The table summarizes PBE results from CP2K for the density, formation energy and mean nearest-neighbour distance of 12 crystals that contain scandium. The mean atomic mass in the table requires no calculation, since it follows from the formula.

| crystal | structure | density (g/cm³) | formation energy (eV/atom) | mean nearest-neighbour distance (Å) | mean atomic mass (u) |
|---|---|---|---|---|---|
| ScTaPb4 | F222 | 11.4 | 0.21 | 3.03 | 176 |
| La2ScS3 | Immm | 5.0 | -2.02 | 2.77 | 70 |
| YScInN3 | I4mm | 6.1 | -1.11 | 2.28 | 48 |
| LaScO3 | P3m1 | 5.4 | -3.28 | 2.20 | 46 |
| ScZn2CuS4 | I-42m | 3.7 | -1.01 | 2.36 | 46 |
| ScInO3 | C2/m | 5.3 | -2.45 | 2.07 | 42 |
| YScN2 | C2 | 5.1 | -1.83 | 2.30 | 40 |
| YSc4AlIn2N8 | Pm | 5.5 | -1.21 | 2.22 | 40 |
| ScGa3N4 | Pm-3m | 6.2 | -0.44 | 2.18 | 39 |
| ScNbN2O | Cmmm | 3.7 | -1.86 | 1.96 | 36 |
| YScO3 | P6_3/mmc | 4.2 | -3.55 | 2.19 | 36 |
| YSc4Al2InN8 | Pm | 5.0 | -1.37 | 2.16 | 34 |

Among these crystals, ScTaPb4 has the largest mean nearest-neighbour distance at 3.03 Å, while ScNbN2O has the smallest at 1.96 Å. Looking down the table, the crystals with a higher mean atomic mass mostly show a larger mean nearest-neighbour distance as well. LaScO3 does not fit this tendency: its mean atomic mass is higher than that of YScN2 (46 u against 40 u), yet its mean nearest-neighbour distance is smaller (2.20 Å against 2.30 Å).